### Results on lattice parameter a and density for crystals of space group R-3 that contain sulfur

This report covers 8 crystals of space group R-3 that contain sulfur. Their lattice parameter a and density were obtained from GFN1-xTB calculations carried out in tblite 0.8.0 and are given in the following table.

| crystal | a (Å) | density (g/cm³) |
|---|---|---|
| TlMo6S8 | 9.480 | 5.64 |
| AgMo6S8 | 9.423 | 5.47 |
| Mo6PbS8 | 9.422 | 5.80 |
| LiMo6S8 | 9.294 | 5.13 |
| Mo6SnS8 | 9.251 | 5.62 |
| Mo6SbS8 | 9.204 | 5.72 |
| InMo6S8 | 9.037 | 5.84 |
| CaMo6S8 | 9.031 | 5.45 |

At the upper end of the range, TlMo6S8 reaches a lattice parameter a of 9.480 Å. At the lower end stands CaMo6S8, with 9.031 Å. The values of density and lattice parameter a do not appear to be related in any systematic way here.